# Films with (110) faces: ionisation energy and minimum direct gap

The table below lists 11 films with (110) faces with their ionisation energy and minimum direct gap, all of them calculated with LDA in VASP 6.6.1. The geometries used here come from an earlier relaxation with HSE06.

| crystal | crystal structure | film | ionisation energy (eV) | minimum direct gap (eV) |
|---|---|---|---|---|
| Sr2MgSb2(110) | Cmc2_1 | 9.2 Å | 3.35 | 0.735 |
| CuBSe2(110) | I-42d | 7.4 Å | 5.33 | 1.270 |
| Mg3BN3(110) | P4/mmm | 4.4 Å | 4.50 | 1.351 |
| CdZnS2(110) | I-42d | 7.9 Å | 6.23 | 1.833 |
| Ba2Sn3O8(110) | C2/m | 11.4 Å | 5.24 | 2.121 |
| MgZnSe2(110) | I-42d | 8.2 Å | 6.19 | 2.192 |
| Ca2Ge3O8(110) | C2/m | 15.4 Å | 7.08 | 3.134 |
| ZnMoO4(110) | P2/c | 3.6 Å | 7.93 | 3.193 |
| ZrO2(110) | P2_1/c | 10.9 Å | 6.24 | 3.740 |
| HfO2(110) | P2_1/c | 10.8 Å | 6.24 | 3.834 |
| MgF2(110) | rutile | 16.4 Å | 9.21 | 5.840 |

Looking across the table, a higher ionisation energy tends to come with a larger minimum direct gap. An exception is ZnMoO4(110): its ionisation energy is higher than that of HfO2(110) (7.93 eV against 6.24 eV), yet its minimum direct gap is smaller (3.193 eV against 3.834 eV).